Minimum direct gaps computed for crystals that contain cadmium

The table lists minimum direct gaps for 17 crystals that contain cadmium, calculated with HSE06@PBE in GPAW. Before these calculations, each structure was relaxed with PBEsol. The formula alone gives the mean atomic mass. It is not a calculated result.

| crystal | minimum direct gap (eV) | mean atomic mass (u) |
|---|---|---|
| Ga2CdO4 (spinel) | 3.31 | 45.1 |
| Zn2Cd2TeSe3 (P3m1) | 1.35 | 90.0 |
| Mg4CdO5 (Cm) | 3.43 | 29.0 |
| Mg2CdGe3O6 (Cm) | 2.98 | 39.6 |
| Cd6TeSe2S3 (Cm) | 1.29 | 88.0 |
| In2CdGeO6 (R3) | 2.74 | 51.1 |
| Cd4SeS3 (Pm) | 1.83 | 78.1 |
| K2CdH4 (I4/mmm) | 3.77 | 27.8 |
| Cd2TeSe (Cm) | 1.12 | 107.8 |
| Zn3CdHg2Te6 (Cm) | 1.12 | 122.9 |
| MgCdF4 (Cmmm) | 6.52 | 35.5 |
| MgCd3Se2S2 (Amm2) | 2.05 | 72.9 |
| Mg5Cd3S8 (P-4) | 3.48 | 44.7 |
| Mg2ZnCdO4 (P4/mmm) | 3.88 | 36.3 |
| Mg3Cd5SeS7 (P3m1) | 2.08 | 58.6 |
| Mg3CdSe4 (Amm2) | 2.79 | 62.7 |
| CdZnS2 (Cm) | 2.54 | 60.5 |

As the mean atomic mass rises, the minimum direct gap mostly falls. The trend does not hold for MgCdF4 and K2CdH4. MgCdF4 has the higher mean atomic mass, 35.5 u against 27.8 u, but its minimum direct gap is larger, 6.52 eV against 3.77 eV.

The tendency fails for Mg2ZnCdO4 and Mg4CdO5 too: although the mean atomic mass of Mg2ZnCdO4 (36.3 u) is higher than that of Mg4CdO5 (29.0 u), its minimum direct gap (3.88 eV) is larger than that of Mg4CdO5 (3.43 eV). Mean minimum direct gap: 1.22 eV for the 4 crystals that contain tellurium, 3.18 eV for the rest. Calculations of this kind cannot tell whether each crystal can be made, and some of them exist only on paper.